In the following table I have gathered the density and volume per atom of 10 crystals that contain fluorine, which were obtained from PBE calculations carried out in VASP 6.6.1.

```
crystal            density (g/cm³)  volume per atom (Å³)
B3F2 (P4/mbm)                  2.4                   9.7
InH2F3 (P3m1)                  4.1                  11.9
Si3F (P6_3/mcm)                3.1                  14.0
TiCuF4 (P-42m)                 2.9                  17.7
WCl3F2 (P4mm)                  4.8                  19.1
SnF2 (P2_12_12_1)              4.5                  19.2
DyMgF (P4/nmm)                 5.7                  20.0
Lu3F2 (Pm-3m)                  8.1                  23.0
ZnPb6F (Fm-3m)                 7.2                  38.5
Tl2F (P4/mmm)                  5.4                  43.9
```

The density and the volume per atom appear to be linked, since a higher density generally comes with a larger volume per atom in this set. An example that breaks the trend is InH2F3, whose density of 4.1 g/cm³ is higher than the 2.9 g/cm³ of TiCuF4, but whose volume per atom of 11.9 Å³ is smaller than the 17.7 Å³ of TiCuF4. This is not the only exception, as the values for Lu3F2 and Tl2F show too: at 8.1 g/cm³, the density of Lu3F2 is higher than the 5.4 g/cm³ of Tl2F, but the volume per atom of Lu3F2, 23.0 Å³, is smaller than the 43.9 Å³ of Tl2F. The density of a crystal is its mean atomic mass divided by its volume per atom. With the mass in u and the volume in Å³, multiplying the result by 1.6605 gives the density in g/cm³. Of all the crystals in the table, Tl2F has the largest volume per atom at 43.9 Å³, while B3F2 has the smallest volume per atom at 9.7 Å³.

Compared with measurements, PBE usually predicts slightly larger volumes and hence slightly lower densities.